### Table of density of states near the Fermi level, interlayer binding energy and band gap for sheets that contain selenium

Here are 6 sheets that contain selenium. The density of states near the Fermi level, interlayer binding energy and band gap in each row come from rev-vdW-DF2 calculations run in VASP.

| crystal | form | DOS within 0.2 eV of the Fermi level (states/eV per atom) | binding energy of the two layers (J/m²) | band gap (eV) |
|---|---|---|---|---|
| NbTeSe | turned 180°, Se over a hollow | 1.0 | 0.45 | 0.000 |
| HgGeSe2 | turned 180°, Se over a hollow | 0.2 | 0.39 | 0.000 |
| TiSe2 | turned 180°, Se over a deeper Se | 0.3 | 0.35 | 0.000 |
| GeSb2Se4 | parallel, Se over a deeper Se | 0.1 | 0.35 | 0.000 |
| HfTeSe | parallel, Se over Se | 0.2 | 0.33 | 0.000 |
| GeBiSbSe4 | turned 180°, Se over a deeper Se | 0.1 | 0.32 | 0.000 |

The interlayer binding energy ranges from 0.32 J/m² for GeBiSbSe4 up to 0.45 J/m² for NbTeSe. Crystals with a higher density of states near the Fermi level mostly have a higher interlayer binding energy too. TiSe2 and HgGeSe2 go against this. TiSe2 has the higher density of states near the Fermi level, 0.3 states/eV per atom to 0.2 states/eV per atom, while its interlayer binding energy of 0.35 J/m² is lower than the 0.39 J/m² of HgGeSe2.